Computed formation energy and volume per atom of crystals of space group Amm2

Using VASP and rev-vdW-DF2, we determined the formation energy and volume per atom of 11 crystals of space group Amm2. The table summarizes these results. Values of the mean atomic mass were taken from the formula of each crystal rather than from the calculations.

```
crystal       mean atomic mass (u)  formation energy (eV/atom)  volume per atom (Å³)
Al2B4SbN5                       24                       −0.44                12.596
Ca2Zr2Te3Se3                    88                       −1.14                30.893
WMo3O12                         41                       −2.10                12.725
In2ICl                          98                       −0.81                33.684
AlCuS2                          39                       −0.61                17.463
SnPbAsF                        105                       −0.67                24.471
SnPbPF                          94                       −0.67                23.234
AlCuTe2                         86                       −0.10                25.157
B5SbP6                          30                        0.42                16.994
SnPbTeS                        121                       −0.36                29.435
SnPbSbF                        117                       −0.65                26.572
```

The calculations placed B5SbP6 at the top of the range in formation energy, with 0.42 eV/atom, and WMo3O12 at the bottom, with −2.10 eV/atom. The values gave no indication of a clear link between the mean atomic mass and the formation energy. A mean formation energy of −0.22 eV/atom was found for the 3 crystals that contain antimony, and one of −0.81 eV/atom for the rest.